What follows is a set of 17 crystals that contain arsenic, with the elastic constant C44, volume per atom, density and minimum direct gap of each worked out by calculation with PBEsol in VASP.

```
crystal                C44 (GPa)  volume per atom (Å³)  density (g/cm³)  minimum direct gap (eV)
BAs (zinc blende)            149                13.632             5.22                     3.24
Mg3AsH3 (Pm-3m)               30                16.798             2.13                     2.16
K2TaAsO6 (Fm-3m)             129                11.434             6.25                     1.99
TiRhAs (half-Heusler)         76                16.466             7.59                     1.78
Al3AsP2 (I-4m2)               57                21.248             2.84                     1.74
SrAsH (R3m)                   30                21.423             4.23                     1.49
Al4GaAs3P2 (I-4m2)            55                21.844             3.53                     1.43
CaBe2As2 (P-3m1)              36                17.307             3.99                     1.32
Ga3AsP2 (I-4m2)               63                20.902             4.58                     1.28
GaAl3As4 (P-43m)              52                22.870             4.09                     1.22
B4SbAs3 (P-43m)              132                14.672             5.51                     1.06
B2SbAs (P3m1)                 84                15.755             5.75                     1.04
Al2Ga2SbAs3 (P-4m2)           46                24.346             4.60                     0.66
CsSr2AsI2 (P-6m2)             15                39.525             4.46                     0.60
AlIn2As2P (I-4m2)             43                25.385             4.77                     0.60
Al3Sb2As (P3m1)               27                27.144             4.07                     0.39
Al4Sb3As (P3m1)               24                27.672             4.11                     0.25
```

For elastic constant C44, BAs sits at the upper end of the table with 149 GPa and CsSr2AsI2 at the lower end with 15 GPa. Where the volume per atom is larger, the elastic constant C44 is usually lower. The trend is not without exceptions. The volume per atom of Al4GaAs3P2 is larger than that of Mg3AsH3, 21.844 Å³ compared with 16.798 Å³, but the elastic constant C44 of Al4GaAs3P2 is higher: 55 GPa against 30 GPa. A mean elastic constant C44 of 122 GPa for the 3 crystals that contain boron compares with 49 GPa for all the others.